**Crystals that contain magnesium: Young's modulus, refractive index and bulk modulus**

Below are 8 crystals that contain magnesium. For each, Young's modulus, refractive index and bulk modulus were calculated with PBE, using Quantum ESPRESSO 7.5.

```json
[
  {"crystal": "MgTe", "structure": "rock salt", "Young's modulus (GPa)": 76.3, "long-wavelength refractive index": 2.987, "bulk modulus (GPa)": 46.5},
  {"crystal": "MgSe", "structure": "rock salt", "Young's modulus (GPa)": 101.7, "long-wavelength refractive index": 2.577, "bulk modulus (GPa)": 60.9},
  {"crystal": "MgTe", "structure": "zinc blende", "Young's modulus (GPa)": 33.4, "long-wavelength refractive index": 2.357, "bulk modulus (GPa)": 33.9},
  {"crystal": "MgTe", "structure": "wurtzite", "Young's modulus (GPa)": 32.4, "long-wavelength refractive index": 2.354, "bulk modulus (GPa)": 34.0},
  {"crystal": "MgSiN2", "structure": "P3m1", "Young's modulus (GPa)": 207.0, "long-wavelength refractive index": 2.181, "bulk modulus (GPa)": 148.4},
  {"crystal": "MgSc4ZnN4F4", "structure": "F-43m", "Young's modulus (GPa)": 109.2, "long-wavelength refractive index": 2.180, "bulk modulus (GPa)": 95.8},
  {"crystal": "MgZnO2", "structure": "Pmn2_1", "Young's modulus (GPa)": 116.0, "long-wavelength refractive index": 1.932, "bulk modulus (GPa)": 120.2},
  {"crystal": "MgO", "structure": "P6_3/mmc", "Young's modulus (GPa)": 159.8, "long-wavelength refractive index": 1.738, "bulk modulus (GPa)": 123.7}
]
```

The refractive index is highest for MgTe (rock salt) (2.987) and lowest for MgO (1.738). Sorted by refractive index, the crystals show a mostly falling bulk modulus. A crystal with a higher refractive index usually has a lower bulk modulus. Compare MgTe (rock salt) and MgTe (zinc blende). For MgTe (rock salt), the refractive index is 2.987, for MgTe (zinc blende) it is 2.357. So the refractive index of MgTe (rock salt) is higher. But the bulk modulus of MgTe (rock salt), 46.5 GPa, is higher than that of MgTe (zinc blende), 33.9 GPa.